**A survey of crystals that contain tantalum by calculated density of states near the Fermi level, formation energy and mean nearest-neighbour distance**

Calculations with PBEsol in VASP supply the density of states near the Fermi level, formation energy and mean nearest-neighbour distance of the 19 crystals that contain tantalum gathered in the following table. Unlike the other columns, the mean atomic mass comes from the formula, not from the calculations.

| crystal | structure | DOS within 0.2 eV of the Fermi level (states/eV per atom) | formation energy (eV/atom) | mean atomic mass (u) | mean nearest-neighbour distance (Å) |
|---|---|---|---|---|---|
| Ta3Nb | P4/mmm | 1.37 | 0.00 | 158.9 | 2.840 |
| Ta3Cu | Cu3Au type | 1.12 | 0.16 | 151.6 | 2.844 |
| TaSb2 | I4/mcm | 0.61 | -0.12 | 141.5 | 2.886 |
| TaCu | R-3m | 0.76 | 0.28 | 122.2 | 2.760 |
| TiTaCo2Rh2Ru2 | Pmmm | 1.04 | -0.35 | 94.3 | 2.626 |
| TaInS2 | P-6m2 | 0.31 | -0.94 | 90.0 | 2.539 |
| TaVCo2 | P4/mmm | 1.04 | -0.16 | 87.4 | 2.473 |
| ZrTaV2Ge2 | P4mm | 0.43 | -0.58 | 86.6 | 2.596 |
| ZrTa3C4 | Pmmm | 0.32 | -0.75 | 85.3 | 2.230 |
| HfTa2SiC4 | P3m1 | 0.20 | -0.02 | 77.1 | 2.000 |
| TaW2B6 | P6/mmm | 0.45 | -0.31 | 68.2 | 1.969 |
| Ta2WB6 | R-3m | 0.38 | -0.51 | 67.8 | 1.959 |
| NaLaTa2O6 | P4/mmm | 0.27 | -2.85 | 62.0 | 2.153 |
| TaNbVC3 | Imm2 | 0.44 | -0.57 | 60.1 | 2.152 |
| Ta2V3CN4 | Cm | 0.46 | -1.11 | 58.3 | 2.078 |
| TiTa2V2C5 | I4/mmm | 0.48 | -0.62 | 57.2 | 2.091 |
| MgTaO3 | cubic perovskite | 0.28 | -2.33 | 50.7 | 2.148 |
| Ca2TiTaO6 | P4/mmm | 0.20 | -3.09 | 40.5 | 2.089 |
| Ca2TiTaO6 | I4/m | 0.24 | -3.14 | 40.5 | 2.068 |

Across the table, the formation energy is highest for TaCu (0.28 eV/atom) and lowest for Ca2TiTaO6 (I4/m) (-3.14 eV/atom). As a rule, the mean atomic mass tends to be higher where the formation energy is higher. Against this tendency, TaW2B6 has a higher formation energy than TaInS2 (-0.31 eV/atom against -0.94 eV/atom) but a lower mean atomic mass (68.2 u against 90.0 u). Averaged over the 4 crystals that contain oxygen, the formation energy comes to -2.85 eV/atom, while the others average -0.37 eV/atom.